Density and volume per atom of crystals with the half-Heusler structure

For 14 crystals with the half-Heusler structure, the density and volume per atom were computed at the PBEsol level in GPAW 26.7.0 and are listed here.

```json
[
  {"crystal": "GaCuPt", "density (g/cm³)": 11.7, "volume per atom (Å³)": 15.546},
  {"crystal": "NiPdSi", "density (g/cm³)": 7.6, "volume per atom (Å³)": 14.136},
  {"crystal": "AlCoPt", "density (g/cm³)": 9.8, "volume per atom (Å³)": 15.911},
  {"crystal": "ZrPtSi", "density (g/cm³)": 9.3, "volume per atom (Å³)": 18.620},
  {"crystal": "NiSiAs", "density (g/cm³)": 6.0, "volume per atom (Å³)": 14.879},
  {"crystal": "NiCuPt", "density (g/cm³)": 12.3, "volume per atom (Å³)": 14.299},
  {"crystal": "NaLiS", "density (g/cm³)": 1.8, "volume per atom (Å³)": 19.479},
  {"crystal": "ZnInGe", "density (g/cm³)": 6.4, "volume per atom (Å³)": 21.845},
  {"crystal": "ScCoTe", "density (g/cm³)": 7.2, "volume per atom (Å³)": 17.725},
  {"crystal": "MgScGa", "density (g/cm³)": 3.5, "volume per atom (Å³)": 21.941},
  {"crystal": "ZrRuSb", "density (g/cm³)": 8.5, "volume per atom (Å³)": 20.441},
  {"crystal": "CaHF", "density (g/cm³)": 2.5, "volume per atom (Å³)": 13.108},
  {"crystal": "NaLiO", "density (g/cm³)": 2.2, "volume per atom (Å³)": 11.575},
  {"crystal": "NaCuO", "density (g/cm³)": 4.7, "volume per atom (Å³)": 12.103}
]
```

Of the crystals in the table, MgScGa had the largest volume per atom (21.941 Å³) and NaLiO the smallest volume per atom (11.575 Å³). Sorting the crystals by density did not bring the volume per atom into any clear order.

We obtained density as mean atomic mass over volume per atom, taking u and Å³ and multiplying by 1.6605 to get g/cm³. Averaged over the 3 crystals that contain copper, the volume per atom was 13.983 Å³. For the remaining crystals the mean was 17.242 Å³.